Results for crystals that contain scandium: bulk modulus and Young's modulus

We calculated bulk modulus and Young's modulus for 14 crystals that contain scandium. The method was SevenNet-0 and the program was SevenNet 0.13.0. The results are collected in the table below. The mean atomic mass is not a calculated result. It follows directly from the formula of each crystal.

```
crystal	bulk modulus (GPa)	mean atomic mass (u)	Young's modulus (GPa)
ScGaInAs3 (P3m1)	49.9	75.71	43
Sc2GeTe4 (Cmme)	39.8	96.13	54
Sc2TaNbAgAu (Cm)	110.8	111.43	83
ScHfCo4 (F-43m)	153.4	76.53	118
EuScMn4P4 (P2/m)	90.9	54.06	127
La2ScInO6 (R3)	113.6	53.36	137
ScGa2InO6 (Cm)	131.9	39.52	142
Sc3MnBC3 (Cm)	127.8	29.58	160
Sc2AlRuO6 (R3)	187.3	31.40	166
Mg3Sc2Al3InO12 (Cm)	155.2	26.22	169
La2Sc4GaInN8 (Cmmm)	183.5	47.14	188
YScIn2N4 (Cm)	156.5	52.44	195
YScInN3 (I4mm)	163.3	48.45	224
YSc2AlInN5 (C2/m)	185.7	39.07	237
```

Sorting the rows by bulk modulus reveals a pattern. Crystals whose bulk modulus is higher tend to have a Young's modulus that is higher, though not in every case. Sc2AlRuO6 and YScIn2N4 go against this tendency. Sc2AlRuO6 has the higher bulk modulus of the two (187.3 GPa and 156.5 GPa), but its Young's modulus of 166 GPa is lower than that of YScIn2N4, which is 195 GPa. The Young's modulus is highest for YSc2AlInN5 (237 GPa) and lowest for ScGaInAs3 (43 GPa).

We should keep one limit in mind. These calculations cannot tell us whether every crystal here can actually be made, and some exist only on paper.